Calculations with PBEsol+SOC in Elk were carried out for 7 crystals that contain magnesium, and the resulting Fermi velocity and density of states near the Fermi level are collected in the table. Structural relaxation was done separately with PBEsol, and the relaxed structures were used as input. No calculation is needed for the mean atomic mass, which is fixed by the formula of each crystal.

| crystal | structure | mean Fermi velocity (×10⁵ m/s) | mean atomic mass (u) | DOS within 0.2 eV of the Fermi level (states/eV per atom) |
|---|---|---|---|---|
| MgAgSb | half-Heusler | 6.78 | 84.64 | 0.161 |
| MgAuSb | half-Heusler | 6.47 | 114.35 | 0.175 |
| LiMgSb | half-Heusler | 5.60 | 51.00 | 0.196 |
| MgAg3 | Cu3Au type | 12.51 | 86.98 | 0.286 |
| LiMgIn2 | F-43m | 9.21 | 65.22 | 0.489 |
| MgHgSb | half-Heusler | 6.81 | 115.55 | 0.640 |
| MgZr3 | Cu3Au type | 2.60 | 74.49 | 1.039 |

When Fermi velocity is compared with density of states near the Fermi level, no clear pattern is found for these crystals.